Calculated band gaps of crystals of two elements

Using GPAW 26.7.0 with HSE06@PBE, we calculated the band gaps of 12 crystals of two elements. The table summarizes the values. The crystal structures had been relaxed with PBE before these calculations were run. The mean atomic mass is taken from the formula of each crystal and was not calculated.

```
crystal             mean atomic mass (u)  band gap (eV)
CO2 (rutile)                       14.67           1.92
RbF (rock salt)                    52.23           7.56
NaC (Immm)                         17.50           4.72
Nb2O5 (Pbam)                       37.97           4.40
GaP (R-3m)                         50.35           1.47
CdF2 (fluorite)                    50.14           4.94
CdF2 (rutile)                      50.14           4.82
Si11Sn (Cm)                        35.64           0.87
CdAs (Pbca)                        93.67           0.49
Si7Ge (I-42m)                      33.65           1.06
SiGe (R-3m)                        50.36           0.96
TlCl (zinc blende)                119.91           4.12
```

There is no clear connection between the mean atomic mass and the band gap of these crystals. The mean band gap is 5.77 eV for the 3 crystals that contain fluorine, and 2.22 eV for all the others.